## Computed values for crystals of four elements: formation energy and volume per atom

The table below gives the formation energy and volume per atom of 12 crystals of four elements, calculated with LDA in GPAW.

| crystal | formation energy (eV/atom) | volume per atom (Å³) |
|---|---|---|
| ScAlMgO4 (Imma) | -3.44 | 10.38 |
| YTaGe2O6 (Fm-3m) | -2.19 | 13.52 |
| HfTa3CN3 (Pm-3m) | -1.37 | 10.56 |
| SrAu2SnO4 (P-3m1) | -1.24 | 16.36 |
| TaMnAlIr (F-43m) | -0.58 | 13.57 |
| TaMoSb2Cl2 (P-6m2) | -0.46 | 20.10 |
| AuPdSnSb (P3m1) | -0.35 | 20.77 |
| AlGa2InAs4 (P-42m) | -0.31 | 23.49 |
| AlGaSbP (Pmm2) | -0.26 | 23.77 |
| CoPtMo2Si8 (P2/m) | -0.26 | 14.63 |
| GaInSbAs (R3m) | -0.10 | 27.62 |
| GaFeAg2Te4 (I-4) | -0.02 | 27.38 |

The formation energy ranges from -3.44 eV/atom for ScAlMgO4 to -0.02 eV/atom for GaFeAg2Te4. The formation energies and volumes per atom broadly rise together: crystals with a higher formation energy mostly show a larger volume per atom. One departure from the tendency involves CoPtMo2Si8 and AuPdSnSb. Although CoPtMo2Si8 has the higher formation energy of the two, at -0.26 eV/atom against -0.35 eV/atom, its volume per atom of 14.63 Å³ is smaller than the 20.77 Å³ of AuPdSnSb. Taking the 3 crystals that contain oxygen separately gives a mean formation energy of -2.29 eV/atom, while the remaining crystals average -0.41 eV/atom.